The table lists the mean nearest-neighbour distance and formation energy of 16 crystals that contain lead. All values were calculated with WC in SIESTA.

```
crystal,mean nearest-neighbour distance (Å),formation energy (eV/atom)
GeSn2Pb (Pm),2.72,0.159
Si3Pb3N8 (Pm),1.88,-0.051
HgPbTeSe (Pmm2),2.80,-0.180
Zn5PbTe3Se3 (P3m1),2.58,-0.349
SnPb5Te6 (C2/m),3.20,-0.371
SnPb3Te4 (Pm-3m),3.22,-0.374
GePbSeS (Pmm2),2.74,-0.399
SnPb5Se6 (C2/m),3.03,-0.573
LaSn2Pb (P4/mmm),3.40,-0.579
SnPb5S6 (C2/m),2.93,-0.613
La8SnPb5 (I-4),3.25,-0.652
Ca3PbO (Pm-3m),2.60,-1.734
Ba2PdPbO4 (I4/mmm),2.28,-1.848
LaTaPb2O6 (P4/mmm),2.24,-2.117
Sr2HfPbO6 (I4/m),2.18,-2.766
BaZr2PbO6 (P4/mmm),2.25,-3.129
```

The data give no sign of a systematic connection between mean nearest-neighbour distance and formation energy. Zn5PbTe3Se3 and Ca3PbO are almost equal in mean nearest-neighbour distance. They are far apart in formation energy: -0.349 eV/atom against -1.734 eV/atom. Their values of mean nearest-neighbour distance are 2.58 Å and 2.60 Å.